We calculated minimum optical phonon frequency, maximum zone-centre phonon frequency without LO shift and density of states near the Fermi level for 9 crystals of space group P6_3/mmc with PBEsol, using VASP 6.6.1, and put the results in the table below. The mean atomic mass is fixed by the formula alone and isn't an output of the calculations.

| crystal | min. optical phonon at Γ (cm⁻¹) | max. phonon at Γ, no LO shift (cm⁻¹) | DOS within 0.2 eV of the Fermi level (states/eV per atom) | mean atomic mass (u) |
|---|---|---|---|---|
| Ba | 21.88 | 77 | 1.68 | 137.33 |
| Ti2In | 48.75 | 275 | 1.34 | 70.18 |
| Zr2MoC | -67.76 | 540 | 0.97 | 72.60 |
| MgHfSi | 88.42 | 401 | 0.67 | 76.96 |
| Li2MgCd | -41.89 | 381 | 0.46 | 37.65 |
| ReP2 | 103.80 | 423 | 0.45 | 82.72 |
| Li2MgSb | -127.31 | 368 | 0.45 | 39.99 |
| TiSn | 44.26 | 280 | 0.42 | 83.29 |
| Mg2Sn | 30.77 | 245 | 0.34 | 55.77 |

Between mean atomic mass and density of states near the Fermi level there's no clear relation in this table. Ba has the highest density of states near the Fermi level here, 1.68 states/eV per atom. At the other end is Mg2Sn, with 0.34 states/eV per atom. Averaged over the 4 crystals that contain magnesium, density of states near the Fermi level comes to 0.48 states/eV per atom. For all the others it's 0.97 states/eV per atom. Any phonon frequency listed below zero is really an imaginary frequency. When that shows up, we read it as the structure not being stable in this form.